VASP was used with SCAN to calculate the formation energy, volume per atom and band gap of 8 crystals that contain rubidium. The table gives the results.

\begin{tabular}{lrrr}
\hline
crystal & formation energy (eV/atom) & volume per atom (Å³) & band gap (eV) \\
\hline
Cs3RbF4 (Im-3m) & -2.8077 & 22.704 & 6.931 \\
RbLiSe (P4/nmm) & -1.3752 & 26.394 & 2.954 \\
RbLuAsI (R3m) & -1.3557 & 33.736 & 2.469 \\
Rb2TiCl6 (Fm-3m) & -2.1180 & 27.290 & 2.446 \\
RbLi2Sb (Heusler) & -0.4964 & 25.349 & 1.510 \\
Rb2PbCl6 (Fm-3m) & -1.5400 & 29.514 & 1.350 \\
Rb3Sr (Cu3Au type) & 0.1276 & 80.864 & 0.000 \\
Rb2PbPBr (Cmmm) & -0.7114 & 38.518 & 0.000 \\
\hline
\end{tabular}

Crystals with a larger band gap mostly have a smaller volume per atom. RbLuAsI and RbLi2Sb break the tendency. With 2.469 eV, the band gap of RbLuAsI is larger than the 1.510 eV of RbLi2Sb. Its volume per atom, 33.736 Å³, is larger than the 25.349 Å³ of RbLi2Sb.